## Crystals of space group Pmm2 that contain arsenic: lattice parameter a, density and minimum direct gap

For 8 crystals of space group Pmm2 that contain arsenic, the lattice parameter a, density and minimum direct gap were calculated with PBE+D3(BJ) using CP2K 2026.2. The results are collected in the following table. Mean atomic masses are also listed. They follow from the formula of each crystal rather than from the calculations.

| crystal | a (Å) | density (g/cm³) | minimum direct gap (eV) | mean atomic mass (u) |
|---|---|---|---|---|
| Al4As3P | 3.97 | 3.41 | 1.4 | 45.5 |
| AlInAsP | 4.07 | 4.25 | 1.0 | 61.9 |
| Al4SbAs3 | 4.10 | 3.88 | 0.9 | 56.8 |
| AlGaSbAs | 4.19 | 4.68 | 0.3 | 73.3 |
| CaZnAsI | 4.31 | 3.73 | 1.6 | 76.8 |
| AlInSbAs | 4.31 | 4.88 | 0.2 | 84.6 |
| SrPbAsI | 4.35 | 4.53 | 1.1 | 124.2 |
| SrZnAsI | 4.36 | 3.91 | 1.5 | 88.7 |

Among the entries, SrZnAsI has the largest lattice parameter a, at 4.36 Å, and Al4As3P has the smallest lattice parameter a, at 3.97 Å. Ordering the crystals by lattice parameter a shows that the mean atomic mass mostly follows. Those with a larger lattice parameter a usually have a higher mean atomic mass. Against this tendency, Al4SbAs3 has a larger lattice parameter a than AlInAsP (4.10 Å and 4.07 Å) but a lower mean atomic mass (56.8 u and 61.9 u). A similar lattice parameter a does not imply a similar mean atomic mass. For SrPbAsI and SrZnAsI, the lattice parameter a is 4.35 Å and 4.36 Å, respectively, while the mean atomic mass is 124.2 u and 88.7 u. Taken as a group, the 3 crystals that contain iodine have a mean lattice parameter a of 4.34 Å, against 4.13 Å for the rest of the table.